Listed here are the elastic constant C11, elastic constant C44 and minimum optical phonon frequency of 17 crystals of space group R-3m, each value calculated with PET-OMat-S in UPET.

| crystal | C11 (GPa) | C44 (GPa) | min. optical phonon at Γ (cm⁻¹) |
|---|---|---|---|
| V3Mo2N5 | 418 | 142.16 | 69.2 |
| ScAl2InN4 | 418 | 123.08 | 110.7 |
| Co2Ni2Pt | 368 | 83.69 | 69.2 |
| FeCo2Pt4 | 350 | 68.67 | 38.7 |
| Nb2Mo3 | 321 | 95.18 | 193.7 |
| MnCoNi6 | 292 | 19.40 | 85.9 |
| GaTlFe2Co4 | 266 | 58.30 | 94.3 |
| CoNi4Si10 | 211 | 40.79 | 56.5 |
| NiIr3Si8 | 209 | 39.60 | 51.3 |
| FeRuSi4 | 204 | 65.45 | 117.1 |
| HfNiSi4 | 203 | 75.96 | 111.3 |
| Al3Rh | 163 | 51.77 | 114.1 |
| Sc2AlAg5 | 139 | 18.65 | 58.3 |
| MnNiTe2 | 92 | 39.33 | 72.5 |
| Li4InAgGe2 | 82 | 12.95 | 50.9 |
| Al4Te3 | 74 | 32.40 | 61.2 |
| Ac4CuHgGe2 | 71 | 16.84 | 37.8 |

I find that a higher elastic constant C11 usually goes with a higher elastic constant C44 here. The tendency does not hold for MnCoNi6 and HfNiSi4. The elastic constant C11 of MnCoNi6 is higher (292 GPa against 203 GPa), but its elastic constant C44 (19.40 GPa) is lower than that of HfNiSi4 (75.96 GPa).